# Table of maximum zone-centre phonon frequency without LO shift and Young's modulus for crystals of space group P2_1/m

The table below lists the maximum zone-centre phonon frequency without LO shift and Young's modulus of 13 crystals of space group P2_1/m, as calculated with PET-OMAD-S in UPET 0.3.1.

<table>
<tr><th>crystal</th><th>max. phonon at Γ, no LO shift (cm⁻¹)</th><th>Young's modulus (GPa)</th></tr>
<tr><td>Si2CN4</td><td>1196.73</td><td>323.14</td></tr>
<tr><td>Nb4CN</td><td>657.99</td><td>175.12</td></tr>
<tr><td>Ti2SiC</td><td>655.70</td><td>237.77</td></tr>
<tr><td>Hf3CN2</td><td>633.56</td><td>409.24</td></tr>
<tr><td>ScGaInN3</td><td>628.03</td><td>258.79</td></tr>
<tr><td>Al6Se7</td><td>422.74</td><td>74.30</td></tr>
<tr><td>ZrTiSi2</td><td>421.29</td><td>228.53</td></tr>
<tr><td>PdPtSi2</td><td>391.93</td><td>168.71</td></tr>
<tr><td>TaNbSe3</td><td>299.51</td><td>110.96</td></tr>
<tr><td>In6Se7</td><td>212.63</td><td>43.97</td></tr>
<tr><td>Cu2AgSn</td><td>193.41</td><td>82.29</td></tr>
<tr><td>CuAg2Sn</td><td>182.05</td><td>76.01</td></tr>
<tr><td>In6Te7</td><td>180.50</td><td>34.91</td></tr>
</table>

- The maximum zone-centre phonon frequency without LO shift is highest for Si2CN4, at 1196.73 cm⁻¹, and lowest for In6Te7, at 180.50 cm⁻¹.
- In general, a higher Young's modulus goes together with a higher maximum zone-centre phonon frequency without LO shift.
- ScGaInN3 and Nb4CN form an exception: with Young's modulus values of 258.79 GPa and 175.12 GPa, the maximum zone-centre phonon frequency without LO shift of ScGaInN3 (628.03 cm⁻¹) is lower than that of Nb4CN (657.99 cm⁻¹).
- Separating the 4 crystals that contain carbon from the others gives mean maximum zone-centre phonon frequencies without LO shift of 786.00 cm⁻¹ and 325.79 cm⁻¹, respectively.